# Table of minimum direct gap, electron affinity and ionisation energy for films with (001) faces

This table gives calculated minimum direct gap, electron affinity and ionisation energy for 19 films with (001) faces. The method is LDA, and the program is SIESTA. The geometries are those obtained by relaxing each crystal with PBEsol.

```
crystal          crystal structure              film  minimum direct gap (eV)  electron affinity (eV)  ionisation energy (eV)
KF(001)                  rock salt            15.9 Å                    5.803                    0.37                    6.17
ZrTiO4(001)                   C2/m             7.2 Å                    2.983                    3.40                    6.22
MgSiO3(001)                   C2/m            22.1 Å                    2.720                    3.55                    6.27
HfTiO4(001)                   P2_1            15.1 Å                    2.510                    2.09                    4.59
Al4SiO8(001)                  C2/m            14.8 Å                    2.504                    4.44                    6.94
MgGeO3(001)                   C2/c            10.2 Å                    2.421                    4.09                    6.44
Ba2ZnO3(001)                  C2/c             6.2 Å                    2.346                    1.42                    3.73
HfPbO3(001)                   Pnma             8.7 Å                    2.148                    3.67                    5.56
ZnWO4(001)                    P2/c             7.4 Å                    2.043                    5.67                    7.70
Ag2CO3(001)                 P2_1/m             4.9 Å                    1.952                    4.53                    6.01
BaTiAg2Se4(001)               I222             4.2 Å                    1.522                    4.19                    5.71
MgTa2O6(001)              P4_2/mnm             4.6 Å                    1.476                    6.02                    7.49
Ba2PbO4(001)                I4/mmm            19.9 Å                    1.402                    2.48                    3.82
Ta3N5(001)                    Cmcm            15.4 Å                    1.230                    3.76                    4.82
Al2Ga2GeO8(001)               C2/m             7.6 Å                    1.194                    5.83                    7.01
BiS2(001)                     C2/m            22.0 Å                    1.137                    4.04                    4.98
SiGe(001)                     Pmma  11.1 Å, H-capped                    1.071                    3.74                    4.81
SiGeO4(001)                P-42_1m            11.2 Å                    0.847                    5.70                    6.55
SnO2(001)                 P4_2/mnm             4.8 Å                    0.583                    6.03                    6.36
```

The highest ionisation energy belongs to ZnWO4(001) (7.70 eV), the lowest ionisation energy to Ba2ZnO3(001) (3.73 eV). The ionisation energy and the electron affinity tend to rise together: a higher ionisation energy usually comes with a larger electron affinity. Compare KF(001) with SiGe(001): a higher ionisation energy for KF(001) (6.17 eV against 4.81 eV) comes with a smaller electron affinity (0.37 eV against 3.74 eV). Averaged over the 3 crystals that contain barium, the ionisation energy is 4.42 eV. For the remaining crystals it is 6.12 eV. For MgSiO3(001) and SnO2(001), the ionisation energies almost match at 6.27 eV and 6.36 eV, yet the electron affinities are clearly apart, 3.55 eV against 6.03 eV.